Here we look at 14 manganese vacancies. For each one, the table gives the maximum shift of a host atom, outward shift of the neighbours and maximum atomic spin moment, calculated with PBE using the unnamed code.

| crystal | crystal structure | defect | max. shift of a host atom (Å) | mean outward shift of neighbours (Å) | max. spin moment of an atom (μB) |
|---|---|---|---|---|---|
| MnSnO3 | R-3 | Mn vacancy, cell of 39 atoms | 0.24 | 0.15 | 4.024 |
| MnHg | CsCl type | Mn vacancy, cell of 31 atoms | 0.13 | -0.13 | 3.980 |
| MnO | R-3m | Mn vacancy, +4.5% biaxial strain in the (0001) plane, cell of 31 atoms | 0.49 | 0.23 | 3.973 |
| Rb2MnS2 | Ibam | Mn vacancy, cell of 29 atoms | 0.66 | 0.35 | 3.952 |
| Mn2NiO3 | P-3m1 | Mn vacancy, cell of 47 atoms | 0.36 | 0.14 | 3.947 |
| MnAu2 | I4/mmm | Mn vacancy, cell of 26 atoms | 0.05 | -0.04 | 3.904 |
| MnPt3 | Cu3Au type | Mn vacancy, cell of 31 atoms | 0.03 | -0.03 | 3.838 |
| NaMnO2 | P2/c | Mn vacancy, cell of 31 atoms | 0.69 | 0.17 | 3.009 |
| MnFeNi | I4mm | Mn vacancy, cell of 53 atoms | 0.17 | -0.04 | 2.878 |
| Mn6SnBi | P-6m2 | Mn vacancy (12-fold site), cell of 23 atoms | 0.15 | 0.02 | 2.747 |
| MnFe2Ge | R-3m | Mn vacancy, cell of 31 atoms | 0.07 | 0.03 | 2.522 |
| Li2Mn3CdO8 | R-3m | Mn vacancy, cell of 27 atoms | 0.39 | 0.23 | 2.471 |
| Ta3Mn3Sb2 | Pmm2 | Mn vacancy (14-fold site), cell of 31 atoms | 0.11 | 0.01 | 2.447 |
| VMnO4 | Pmn2_1 | Mn vacancy, cell of 23 atoms | 0.36 | 0.13 | 2.297 |

As a general tendency, the outward shift of the neighbours is larger where the maximum shift of a host atom is larger. The trend is not followed by the Mn vacancy in MnFeNi and the Mn vacancy in MnFe2Ge. The maximum shift of a host atom of the Mn vacancy in MnFeNi is larger (0.17 Å, against 0.07 Å for the Mn vacancy in MnFe2Ge), while the outward shift of the neighbours of the Mn vacancy in MnFeNi, at -0.04 Å, is smaller than the 0.03 Å of the Mn vacancy in MnFe2Ge.

The crystals that contain oxygen, 6 in all, have a mean maximum shift of a host atom of 0.42 Å, while the other crystals have a mean of 0.17 Å. Of all the crystals in the table, the Mn vacancy in NaMnO2 has the largest maximum shift of a host atom, 0.69 Å, and the Mn vacancy in MnPt3 has the smallest, 0.03 Å.